Here are the minimum direct gaps I calculated for 7 crystals that contain germanium, using PBEsol+U as implemented in Quantum ESPRESSO. I should add that the structures used here had already been relaxed with PBE. I included the mean atomic mass, though it comes from the formula alone and not from the calculations.

```
crystal    structure  mean atomic mass (u)  minimum direct gap (eV)
Si3GeO8         Cmmm                  23.7                     3.53
SiGeO4          Cmmm                  27.5                     2.68
SiGeO4        I4_1md                  27.5                     2.66
Ti3GeO8         Cmmm                  28.7                     1.73
TiGeO4       P-42_1m                  30.7                     1.81
TiGeO4          Cmmm                  30.7                     1.46
Zr2GeSnO8      I-42m                  41.8                     2.37
```

The mean atomic mass and the minimum direct gap broadly run against each other here, so that a higher mean atomic mass usually comes with a smaller minimum direct gap. Not every pair fits, though. Zr2GeSnO8 has a mean atomic mass of 41.8 u and Ti3GeO8 one of 28.7 u, so Zr2GeSnO8 is the one with the higher mean atomic mass, and still its minimum direct gap of 2.37 eV is larger than the 1.73 eV of Ti3GeO8. Of all the crystals in the table, Si3GeO8 has the largest minimum direct gap, at 3.53 eV, while TiGeO4 (Cmmm) has the smallest, at 1.46 eV. Averaged over the 3 crystals that contain titanium, the minimum direct gap is 1.67 eV, compared with 2.81 eV for the rest.